### Elastic constant C44, Poisson's ratio and transverse speed of sound of crystals of space group P3m1

For 18 crystals of space group P3m1, we collect here the elastic constant C44, Poisson's ratio and transverse speed of sound as obtained from PET-OMAD-S calculations carried out in UPET 0.3.1.

| crystal | C44 (GPa) | Poisson's ratio | transverse speed of sound (km/s) |
|---|---|---|---|
| SnPbSeS | 30.5 | 0.23 | 1.692 |
| AlIn3Sb3P | 19.5 | 0.30 | 2.064 |
| Zn3BeS4 | 32.1 | 0.30 | 3.101 |
| Zr3Hf2VN6 | 111.9 | 0.27 | 3.738 |
| AlBSbP | 33.6 | 0.26 | 3.441 |
| YScN2 | 106.0 | 0.33 | 3.457 |
| Ga3InB2As6 | 34.4 | 0.27 | 2.717 |
| YSc2In3N6 | 84.8 | 0.26 | 3.833 |
| GaBAs2 | 43.9 | 0.25 | 3.157 |
| Zn3Te2Se | 21.3 | 0.30 | 2.088 |
| Si3GeSn2 | 29.3 | 0.30 | 2.523 |
| Si3Ge9Sn4 | 26.6 | 0.28 | 2.468 |
| Ta2Nb2CN | 60.0 | 0.34 | 2.653 |
| HfWC | 87.0 | 0.30 | 2.606 |
| TiNbCN | 91.4 | 0.28 | 4.447 |
| Mg2Zn3Hg3S8 | 16.6 | 0.36 | 1.928 |
| MgZn2Te3 | 15.1 | 0.32 | 1.892 |
| Al2Ga4P3N3 | 48.4 | 0.29 | 3.592 |

The elastic constant C44 ranges from 15.1 GPa for MgZn2Te3 to 111.9 GPa for Zr3Hf2VN6. On the whole, the elastic constant C44 is higher where the transverse speed of sound is higher, although the trend is not strict. An example of an exception is provided by AlBSbP and HfWC. The transverse speed of sound is higher for AlBSbP (3.441 km/s) than for HfWC (2.606 km/s), but the elastic constant C44 is lower for AlBSbP, at 33.6 GPa against 87.0 GPa. With transverse speeds of sound of 3.441 km/s and 3.457 km/s, AlBSbP and YScN2 are almost alike in this respect, but their elastic constants C44, 33.6 GPa and 106.0 GPa, are clearly apart. If we separate the 6 crystals that contain nitrogen from the rest, their mean elastic constant C44 is 83.8 GPa, against 32.5 GPa for the others. A calculation of this type cannot tell us whether each crystal is possible to make. Some of those listed have only been described on paper.